Worked example: densities of states near the Fermi level of crystals of space group P-6m2

Using VASP with rev-vdW-DF2, densities of states near the Fermi level were computed for 6 crystals of space group P-6m2, and these values make up the table below. The crystal structures used here had previously been relaxed with rVV10. Only the mean atomic mass was obtained without calculation, simply from the formula.

| crystal | DOS within 0.2 eV of the Fermi level (states/eV per atom) | mean atomic mass (u) |
|---|---|---|
| ScBN2 | 0.4 | 20.9 |
| BSbN2 | 0.4 | 40.1 |
| MoBrN | 0.9 | 63.3 |
| MoPBr | 1.1 | 68.9 |
| MoAsBr | 1.0 | 83.6 |
| TiMoTe4 | 0.3 | 109.0 |

At the top of the range stands MoPBr, with a density of states near the Fermi level of 1.1 states/eV per atom. At the bottom stands TiMoTe4, with 0.3 states/eV per atom. Plotted against each other, mean atomic mass and density of states near the Fermi level would show no clear trend in this table. Among the crystals, 3 contain bromine. Their mean density of states near the Fermi level is 1.0 states/eV per atom, while that of the others is 0.4 states/eV per atom.